This table records the calculated density of states near the Fermi level and defect formation energy for 12 hydrogen interstitials in crystals that contain nitrogen. All calculations were done with PBEsol in VASP 6.6.1.

```
crystal,crystal structure,defect,DOS within 0.4 eV of the Fermi level (states/eV per atom),defect formation energy (eV)
Ta2Nb3CN4,Cm,"H interstitial, cell of 31 atoms",0.24,0.0
TaWN2,Pmm2,"H interstitial, cell of 33 atoms",0.38,1.7
AlIn2As2N,Imm2,"H interstitial, cell of 31 atoms",0.15,-0.2
Zr2Hf3N5,R-3m,"H interstitial, cell of 31 atoms",0.30,1.2
Hf5CN4,R-3m,"H interstitial, cell of 31 atoms",0.26,1.4
TaNb3N4,P-6m2,"H interstitial, cell of 25 atoms",0.10,0.8
NbMoN2,P-6m2,"H interstitial, cell of 37 atoms",0.42,1.3
HfTi5N6,C2/m,"H interstitial, cell of 25 atoms",0.38,2.0
HfN,rock salt,"H interstitial, cell of 33 atoms",0.28,1.4
Ti3CN2,P-3m1,"H interstitial, cell of 49 atoms",0.35,1.4
Zr3HfN4,Pm-3m,"H interstitial, cell of 33 atoms",0.30,1.3
TaNbN2,P-6m2,"H interstitial, cell of 37 atoms",0.15,1.1
```

The highest density of states near the Fermi level in the table was found for the H interstitial in NbMoN2 (0.42 states/eV per atom), the lowest density of states near the Fermi level for the H interstitial in TaNb3N4 (0.10 states/eV per atom). Across the table, the density of states near the Fermi level was generally higher for crystals whose defect formation energy was higher. The H interstitial in Hf5CN4 did not follow this tendency. Its defect formation energy was higher than that of the H interstitial in Zr2Hf3N5 (1.4 eV against 1.2 eV), yet its density of states near the Fermi level was lower, at 0.26 states/eV per atom against 0.30 states/eV per atom. We compared the 4 crystals that contain tantalum with the rest: their mean density of states near the Fermi level was 0.22 states/eV per atom, compared with 0.30 states/eV per atom for the others.

The defect energies were for neutral defects, with atoms added or removed by exchange with the pure elements.